Below are 9 crystals that contain zirconium. Their bulk modulus, density and Young's modulus were calculated using PBEsol as implemented in GPAW 26.7.0.

```
crystal         structure  bulk modulus (GPa)  density (g/cm³)  Young's modulus (GPa)
ZrSnS4                I-4               11.36            3.392                   15.5
Zr2CdHgS6             R32               88.09            5.194                   70.4
ZrH2               I4/mmm              142.61            5.812                   94.1
ZrSn3C4             P-43m              137.31            6.429                  161.5
Zr3Ti3SiGe2         P-62m              143.51            6.234                  213.8
ZrCoP        half-Heusler              184.07            6.710                  234.7
ZrMo3N4             P-6m2              332.29            8.814                  360.9
ZrTiN2             P4/mmm              277.97            6.505                  441.5
ZrTa3C4             Pm-3m              317.23           12.500                  549.6
```

Crystals with a higher Young's modulus tend to have a higher density as well. One exception is Zr3Ti3SiGe2, whose Young's modulus of 213.8 GPa is higher than the 161.5 GPa of ZrSn3C4, whilst its density, 6.234 g/cm³, is lower than 6.429 g/cm³. The density ranges from 3.392 g/cm³ for ZrSnS4 to 12.500 g/cm³ for ZrTa3C4.